**Computed transverse speed of sound and estimated Vickers hardness of crystals that contain tin**

We report the transverse speed of sound and estimated Vickers hardness of 13 crystals that contain tin. All values were computed with MACE-MPA-0 in MACE 0.3.16.

```
crystal,structure,transverse speed of sound (km/s),estimated Vickers hardness (GPa)
SiSn,R-3m,1.99,3
SiGe2Sn,P-4m2,2.19,3
Si5Sn3,R3m,2.53,4
Sn3N4,P6_3/m,2.53,6
Si3GeSn2,I-4m2,2.55,4
Si3Ge3Sn2,Pm,2.64,5
SiGe4Sn,P2_1,2.66,5
Si5Ge3Sn2,R3m,2.77,5
Si3GeSn,R3m,2.95,5
Si6SnC,Pm,3.57,6
Ge5SnN8,I-4,3.73,12
SiGe7Sn2C10,C2,4.13,15
Si7SnC8,P3m1,6.08,21
```

The transverse speed of sound reaches its maximum of 6.08 km/s for Si7SnC8. Its minimum, 1.99 km/s, belongs to SiSn. A higher estimated Vickers hardness usually goes with a higher transverse speed of sound in this set.

Compare Sn3N4 with SiGe4Sn. The estimated Vickers hardness is higher for Sn3N4 (6 GPa against 5 GPa). The transverse speed of sound is lower for Sn3N4 (2.53 km/s against 2.66 km/s). Averaged over the 3 crystals that contain carbon, the transverse speed of sound is 4.59 km/s. The other crystals give a mean of 2.65 km/s.